**Table: change in volume per atom and distance to the site's neighbours for fluorine-doped crystals that contain silicon**

For this entry we calculated the change in volume per atom and distance to the site's neighbours of 9 fluorine-doped crystals that contain silicon, using PET-OMat-S as implemented in UPET 0.3.1.

\begin{tabular}{lrrrr}
\hline
crystal & crystal structure & defect & change in volume (\%) & mean distance to neighbours (Å) \\
\hline
Zn4SiGeO8 & P3m1 & F-doped, cell of 28 atoms & 3.43 & 1.6715 \\
SnSiO4 & Cmmm & F-doped, cell of 24 atoms & 1.73 & 1.9129 \\
Si & diamond & F-doped, cell of 32 atoms & -1.03 & 2.5269 \\
Si3GeO8 & P2/m & F-doped, cell of 48 atoms & 0.25 & 1.9716 \\
ThHfSi2O8 & I-4m2 & F-doped, cell of 36 atoms & 0.48 & 1.6646 \\
TiSiO4 & P2 & F-doped, cell of 36 atoms & 1.61 & 1.9582 \\
SiO2 & P1 & F-doped, cell of 24 atoms & 1.19 & 2.0843 \\
BaSi2 & Pnma & F-doped, cell of 24 atoms & -0.15 & 2.5998 \\
Mg3In2SiO8 & Cm & F-doped, cell of 28 atoms & 4.82 & 1.9455 \\
\hline
\end{tabular}

The change in volume per atom and the distance to the site's neighbours mostly move in opposite directions here, with a few crystals out of step. For F-doped Mg3In2SiO8 and F-doped ThHfSi2O8 the rule breaks down. The change in volume per atom is 4.82 % for F-doped Mg3In2SiO8 and 0.48 % for F-doped ThHfSi2O8, while the distance to the site's neighbours is 1.9455 Å for F-doped Mg3In2SiO8 and 1.6646 Å for F-doped ThHfSi2O8, so the distance to the site's neighbours of F-doped Mg3In2SiO8 is larger. The change in volume per atom ranges from -1.03 % for F-doped Si up to 4.82 % for F-doped Mg3In2SiO8.